For 20 crystals that contain nickel, shear modulus, bulk modulus and longitudinal speed of sound as calculated with PET-OMat-S using UPET 0.3.1.

| crystal | shear modulus (GPa) | bulk modulus (GPa) | longitudinal speed of sound (km/s) |
|---|---|---|---|
| NiW (Pmm2) | 74 | 243.78 | 4.792 |
| NiRhRu (P3m1) | 126 | 239.03 | 6.044 |
| Ni4W (I4/m) | 90 | 222.08 | 5.358 |
| Ta3NbNi8 (P3m1) | 77 | 213.96 | 5.168 |
| Co2NiRu (P3m1) | 100 | 204.51 | 5.865 |
| Lu2FeNi3B4C2 (C222) | 63 | 189.13 | 5.670 |
| CoNi2Cu (P4mm) | 80 | 183.52 | 5.668 |
| Fe2Co3Ni3 (Pmmm) | 88 | 180.94 | 5.832 |
| MnCoNi6 (P4/mmm) | 91 | 180.91 | 5.884 |
| Co3Ni2Cu3 (Pmm2) | 71 | 179.40 | 5.514 |
| Ni6SiGe2 (P-6) | 64 | 174.81 | 5.597 |
| Al4NiCuRhRu (Pm) | 73 | 161.89 | 6.152 |
| Hf4Ni7Ge6 (Im-3m) | 54 | 160.22 | 4.703 |
| Al3FeNi3Ag (P4mm) | 62 | 148.97 | 5.757 |
| Fe3NiO4 (Pm-3m) | 40 | 147.80 | 5.869 |
| TiCoNi3Si10 (R3m) | 54 | 137.68 | 6.818 |
| Hf2NbNiSi4 (Pm) | 53 | 126.17 | 4.946 |
| GdNiSi (P4/nmm) | 45 | 86.59 | 4.440 |
| In6Ni2CuAg3Au3 (R3) | 17 | 81.36 | 3.237 |
| CdNiTe2 (R-3m) | 22 | 55.52 | 3.349 |

Where shear modulus is higher, bulk modulus is mostly higher as well. MnCoNi6 and NiW go against this. MnCoNi6 has the higher shear modulus (91 GPa against 74 GPa) but a lower bulk modulus (180.91 GPa against 243.78 GPa). Of all entries, NiRhRu has the highest shear modulus and In6Ni2CuAg3Au3 the lowest shear modulus, with 126 GPa and 17 GPa.